Point defects in crystals that contain ruthenium: calculated change in volume per atom, distance to the site's neighbours and density of states near the Fermi level

We calculate the change in volume per atom, distance to the site's neighbours and density of states near the Fermi level of 10 point defects in crystals that contain ruthenium with PBEsol, using the unnamed code, and collect the results in the table below.

<table>
<tr><th>crystal</th><th>crystal structure</th><th>defect</th><th>change in volume (%)</th><th>mean distance to neighbours (Å)</th><th>DOS within 0.4 eV of the Fermi level (states/eV per atom)</th></tr>
<tr><td>SrRuP2O8</td><td>C2/m</td><td>Si-doped, cell of 36 atoms</td><td>0.88</td><td>1.629</td><td>0.2</td></tr>
<tr><td>RuB2</td><td>Pmmn</td><td>Pd-doped, cell of 48 atoms</td><td>0.46</td><td>2.224</td><td>0.3</td></tr>
<tr><td>Sr2RuSnO6</td><td>I4/m</td><td>V-doped, cell of 40 atoms</td><td>-0.81</td><td>1.912</td><td>0.4</td></tr>
<tr><td>Ba2RuSnO6</td><td>P4/mmm</td><td>Sb-doped, cell of 40 atoms</td><td>0.11</td><td>1.982</td><td>0.4</td></tr>
<tr><td>RuWO5</td><td>Amm2</td><td>20% N, +0.75% biaxial strain in the (100) plane</td><td>0.15</td><td>1.883</td><td>0.4</td></tr>
<tr><td>RuO2</td><td>P4_2/mnm</td><td>Pd-doped, cell of 24 atoms</td><td>0.72</td><td>2.041</td><td>0.6</td></tr>
<tr><td>Sr2RuO4</td><td>I4/mmm</td><td>25% Cl</td><td>35.73</td><td>2.744</td><td>0.6</td></tr>
<tr><td>BaRuO3</td><td>P6_3/mmc</td><td>F-doped, cell of 30 atoms</td><td>0.41</td><td>2.174</td><td>0.6</td></tr>
<tr><td>Ru</td><td>hcp</td><td>2.78% Ag</td><td>0.57</td><td>2.714</td><td>0.8</td></tr>
<tr><td>Rh2Ru5</td><td>C2/m</td><td>Au-doped, cell of 35 atoms</td><td>0.69</td><td>2.726</td><td>1.0</td></tr>
</table>

The density of states near the Fermi level ranges from 0.2 states/eV per atom for Si-doped SrRuP2O8 up to 1.0 states/eV per atom for Au-doped Rh2Ru5. You can see a tendency for the density of states near the Fermi level to be higher where the distance to the site's neighbours is larger.

Compare Pd-doped RuB2 and V-doped Sr2RuSnO6: the distance to the site's neighbours is 2.224 Å for Pd-doped RuB2 and 1.912 Å for V-doped Sr2RuSnO6, while the density of states near the Fermi level is 0.3 states/eV per atom and 0.4 states/eV per atom. So Pd-doped RuB2 has the larger distance to the site's neighbours but a lower density of states near the Fermi level. The mean density of states near the Fermi level is 0.5 states/eV per atom for the 7 crystals that contain oxygen and 0.7 states/eV per atom for the rest. With distances to the site's neighbours of 2.744 Å and 2.726 Å, Sr2RuO4 with 25% Cl and Au-doped Rh2Ru5 are close in distance to the site's neighbours, yet their densities of states near the Fermi level (0.6 states/eV per atom against 1.0 states/eV per atom) are clearly apart.